### Computed band gap, mean nearest-neighbour distance and density for a set of crystals that contain nitrogen

The following table gathers calculated values of the band gap, mean nearest-neighbour distance and density for 6 crystals that contain nitrogen. All of them come from r2SCAN calculations carried out in VASP 6.6.1.

| crystal | band gap (eV) | mean nearest-neighbour distance (Å) | density (g/cm³) |
|---|---|---|---|
| Sm3InN (Pm-3m) | 0.000 | 2.7081 | 7.696 |
| Y3Ga2In3N8 (Cm) | 1.299 | 2.2428 | 7.003 |
| Ta2MoN3 (P-6m2) | 0.000 | 2.2100 | 13.040 |
| CaTiN2 (I-42d) | 3.028 | 2.0478 | 3.351 |
| HfVN2 (P-6) | 0.000 | 2.0399 | 9.794 |
| Zr3SiGe2N8 (Pm) | 2.425 | 1.8763 | 4.614 |

The band gap and the density broadly run against each other: where the band gap is larger, the density is usually lower.